I ran LDA calculations in CP2K 2026.2 for 9 crystals that contain indium, and the table collects their volume per atom and density. I took the mean atomic mass straight from the formula, not from the calculations.

| crystal | structure | volume per atom (Å³) | density (g/cm³) | mean atomic mass (u) |
|---|---|---|---|---|
| Ga3InO6 | Cm | 11.24 | 6.202 | 42.0 |
| Ga2InN3 | P3m1 | 12.53 | 6.543 | 49.4 |
| AlGa3In2P6 | Cm | 19.60 | 4.601 | 54.3 |
| In4N3F3 | C2 | 13.77 | 6.732 | 55.8 |
| AlGaIn2P4 | R3m | 22.31 | 4.189 | 56.3 |
| InBAs2 | R3m | 20.00 | 5.719 | 68.9 |
| GaIn3As4 | P3m1 | 26.28 | 5.638 | 89.2 |
| GaInTe2 | P-6m2 | 31.85 | 5.732 | 109.9 |
| GaIn3Te4 | I-42m | 29.07 | 6.601 | 115.6 |

In this set, density and volume per atom do not seem to be related in any clear way. I use the relation density = mean atomic mass / volume per atom throughout. In u and Å³, the result times 1.6605 is the density in g/cm³. Density ranges from 4.189 g/cm³ for AlGaIn2P4 up to 6.732 g/cm³ for In4N3F3.